Recorded below are the mean nearest-neighbour distance, Drude plasma energy and Fermi velocity of 14 crystals of three elements. Every value was calculated with r2SCAN using the unnamed plane-wave code.

```
crystal	mean nearest-neighbour distance (Å)	Drude plasma energy (eV)	mean Fermi velocity (×10⁵ m/s)
TiIn2Ag (P3m1)	2.94	3.0	2.87
InAuSn (half-Heusler)	2.87	6.7	11.23
TaNbW2 (F-43m)	2.79	7.9	6.90
Ti2AlCu (P3m1)	2.67	2.9	2.91
Ti2AlRu (P3m1)	2.63	3.7	2.87
ZrAlNi2 (Heusler)	2.63	4.5	3.48
NiPdSi2 (Pmm2)	2.35	5.3	6.52
HfTiB2 (P4/mmm)	2.34	7.1	6.53
Zn2InN (R-3m)	2.33	4.9	5.94
TiNbC2 (R-3m)	2.20	5.9	6.50
WMoC2 (Imm2)	2.20	3.7	5.54
TiTaN2 (P-3m1)	2.17	4.9	3.50
HfTi2N (Cmmm)	2.11	3.6	3.80
WGeC2 (R3m)	1.99	3.8	4.23
```

Dividing the table by whether the crystals contain aluminium gives a mean Fermi velocity of 3.09 ×10⁵ m/s for the 3 that do and 5.78 ×10⁵ m/s for those that do not. The Drude plasma energy and the Fermi velocity broadly go together: crystals whose Drude plasma energy is higher mostly have a higher Fermi velocity. The tendency fails for TiTaN2 relative to WMoC2: the Drude plasma energy is higher for TiTaN2 (4.9 eV, as against 3.7 eV), whereas the Fermi velocity is lower (3.50 ×10⁵ m/s, as against 5.54 ×10⁵ m/s).